### Computed values for point defects in crystals that contain sulfur: density of states near the Fermi level and defect formation energy

With PBE+D3(BJ) in GPAW, the density of states near the Fermi level and defect formation energy were calculated for 15 point defects in crystals that contain sulfur. The results are listed in the table.

| crystal | crystal structure | defect | DOS within 0.4 eV of the Fermi level (states/eV per atom) | defect formation energy (eV) |
|---|---|---|---|---|
| TaSbSe2S2 | P-6m2 | S-on-Se antisite, cell of 24 atoms | 0.5 | -0.5 |
| TaNbS4 | P6_3/mmc | S vacancy (next to 3 Ta), cell of 35 atoms | 0.5 | 3.2 |
| TaMoSe2S2 | P3m1 | S vacancy (next to 3 Mo), cell of 23 atoms | 0.5 | 3.7 |
| TiTeS | P3m1 | Te-on-S antisite, cell of 27 atoms | 0.4 | 1.4 |
| Zr2TeS3 | P3m1 | S vacancy (site 1 of 3), cell of 23 atoms | 0.4 | 4.1 |
| ZrHfTeS3 | P3m1 | S vacancy (site 2 of 3), cell of 23 atoms | 0.4 | 4.1 |
| PdPtTe2S2 | Pm | S-on-Te antisite (9-fold site), cell of 24 atoms | 0.3 | 0.1 |
| Ta2W2SeS7 | P3m1 | Se-on-S antisite (site 7 of 7), cell of 36 atoms | 0.3 | 0.6 |
| HfTaSeS3 | P3m1 | H interstitial, cell of 25 atoms | 0.3 | 0.3 |
| TaNbPdS6 | Cm | Ta interstitial, cell of 28 atoms | 0.3 | -0.7 |
| TaWS4 | P-3m1 | S vacancy (site 1 of 4), cell of 35 atoms | 0.3 | 3.2 |
| HfPtSe3S | P3m1 | Hf interstitial, cell of 25 atoms | 0.3 | -1.1 |
| Ta2PdS6 | C2/m | S vacancy (site 1 of 3), cell of 26 atoms | 0.2 | 2.1 |
| NbWMo2S8 | Pmm2 | S vacancy (next to 2 Mo and 1 Nb), cell of 23 atoms | 0.2 | 3.1 |
| VWMo2S8 | Pmm2 | S-on-Mo antisite (site 2 of 2), cell of 24 atoms | 0.2 | 4.8 |

The defect formation energy ranges from -1.1 eV for the Hf interstitial in HfPtSe3S to 4.8 eV for the S-on-Mo antisite in VWMo2S8. The defect formation energy and the density of states near the Fermi level are not related in any clear way here.